# A survey of crystals that contain selenium: computed transverse speed of sound and Young's modulus

The following table reports calculated values of the transverse speed of sound and Young's modulus for 16 crystals that contain selenium, obtained at the PET-MAD-S 1.6 level in UPET.

```
crystal       structure  transverse speed of sound (km/s)  Young's modulus (GPa)
Cd5PbTeSe5           Cm                             1.113                  20.10
Hg10TeSe8S           Cm                             1.282                  34.96
CdHg4Te4Se           P1                             1.292                  33.15
Tl5CuSe8          P-42m                             1.462                  37.93
CdHgSeS            P222                             1.473                  38.23
Cd3Te2Se           Imm2                             1.522                  35.28
PbSe          rock salt                             1.651                  56.88
ZnCdHg2SeS3        Pmm2                             1.666                  47.49
SrAgBiSe3        P2_1/m                             1.746                  50.50
Mg2Cu4Se3S3        P3m1                             2.027                  48.87
ZnGa4CdSe8           C2                             2.143                  58.88
LiAl2AgSe4          I-4                             2.158                  51.37
Sn4TeSe2S5           Cm                             2.168                  59.72
Zn2AlAgSe2S2       Fmm2                             2.280                  63.83
Mg10TeSe8S           Cm                             2.326                  46.55
HfSiSe           P4/nmm                             2.652                 145.72
```

The highest transverse speed of sound in the set belongs to HfSiSe (2.652 km/s), and the lowest to Cd5PbTeSe5 (1.113 km/s). Taken together, the entries show the Young's modulus growing with the transverse speed of sound in most cases, so that a higher transverse speed of sound mostly goes with a higher Young's modulus. A counterexample is provided by Mg10TeSe8S, whose transverse speed of sound is higher than that of PbSe (2.326 km/s against 1.651 km/s) while its Young's modulus is lower (46.55 GPa against 56.88 GPa). The 4 crystals that contain mercury have a mean transverse speed of sound of 1.428 km/s, compared with 1.937 km/s for the remainder.